We start from a table of 10 crystals of two elements. The columns give the effective electron masses, which were obtained from GLLB-SC calculations run in GPAW. Before these calculations, the crystal structures had been relaxed with r2SCAN. The mean atomic mass needs no calculation of the electronic structure. The formula is enough to give it.

```
crystal           mean atomic mass (u)  electron mass (mₑ)
LiCl (rock salt)                  21.2                0.49
CdP2 (I4_122)                     58.1                0.31
Si5Ge (P-3m1)                     35.5                0.28
CdO (P4_2/mnm)                    64.2                0.16
BeSe (P4_2/mnm)                   44.0                0.47
CdCl2 (rutile)                    61.1                0.36
SnO2 (P4_2/nmc)                   50.2                0.22
CO2 (C2/c)                        14.7                1.11
GeO2 (C2/c)                       34.9                0.51
AgBr (Cmcm)                       93.9                0.19
```

In most rows, the mean atomic mass is lower when the effective electron mass is larger. This is a tendency rather than a strict rule. An exception appears with CdCl2 and Si5Ge. Although CdCl2 has the larger effective electron mass (0.36 mₑ against 0.28 mₑ), its mean atomic mass of 61.1 u is higher than the 35.5 u of Si5Ge.